# Band gap and electron affinity across films that contain silicon, as calculated

GPAW 26.7.0 calculations at the HSE06@PBE level supplied the band gap and electron affinity of the 7 films that contain silicon collected here. The structures themselves come from an earlier relaxation with r2SCAN.

| crystal | crystal structure | film | band gap (eV) | electron affinity (eV) |
|---|---|---|---|---|
| GeSiC2(100) | P-4m2 | 4.7 Å, H-capped | 3.7 | 1.8 |
| SiO2(100) | I4_1/amd | 7.0 Å | 6.4 | 2.1 |
| Si4GeSn(11-20) | P3m1 | 4.0 Å, H-capped | 2.7 | 2.7 |
| SiGe5(100) | I-4m2 | 8.0 Å, H-capped | 1.8 | 3.0 |
| SiGe(110) | zinc blende | 21.8 Å, H-capped | 1.4 | 3.4 |
| SiSn(10-10) | wurtzite | 11.0 Å, H-capped | 1.3 | 3.4 |
| BeSiAs2(110) | I-42d | 11.3 Å | 1.1 | 4.5 |

Across the table, electron affinities run from 1.8 eV for GeSiC2(100) to 4.5 eV for BeSiAs2(110). Crystals with a larger band gap tend to have a smaller electron affinity. SiO2(100) and GeSiC2(100) do not fit the pattern. The band gap of SiO2(100), 6.4 eV, is larger than that of GeSiC2(100), 3.7 eV, but its electron affinity is larger: 2.1 eV versus 1.8 eV.